This section reports calculated volume per atom and density for 9 crystals that contain silicon. All values were obtained with rev-vdW-DF2 as implemented in CP2K 2026.2.

```
crystal       structure  volume per atom (Å³)  density (g/cm³)
SiGe3             P-4m2                  23.0              4.4
Si8GeSn             R3m                  22.1              3.1
Nb2Si      antifluorite                  18.4              6.4
Nb5Pt3Si8            Pm                  15.4              8.6
RuWSi      half-Heusler                  16.4             10.6
TaSiC2             Pmm2                  11.7              8.3
Pd2SiSn          Pmn2_1                  17.7              8.4
Si2Sn              P3m1                  25.4              3.8
Ti5Pt3Si8            Pm                  15.0              7.2
```

At the two ends of the range in density are Si8GeSn, with 3.1 g/cm³, and RuWSi, with 10.6 g/cm³. Across the table, the density tends to decrease as the volume per atom increases, though not in every case. Not every pair follows the trend, however. RuWSi has a larger volume per atom than TaSiC2, with 16.4 Å³ compared with 11.7 Å³, but its density of 10.6 g/cm³ is higher than the 8.3 g/cm³ of TaSiC2. Density is the mean atomic mass divided by the volume per atom. For RuWSi the mean atomic mass is 104.3 u, against 58.3 u for TaSiC2, and this difference outweighs the larger volume per atom of RuWSi. For the 3 crystals that contain tin, the density averages 5.1 g/cm³. The corresponding figure for the other crystals is 7.6 g/cm³.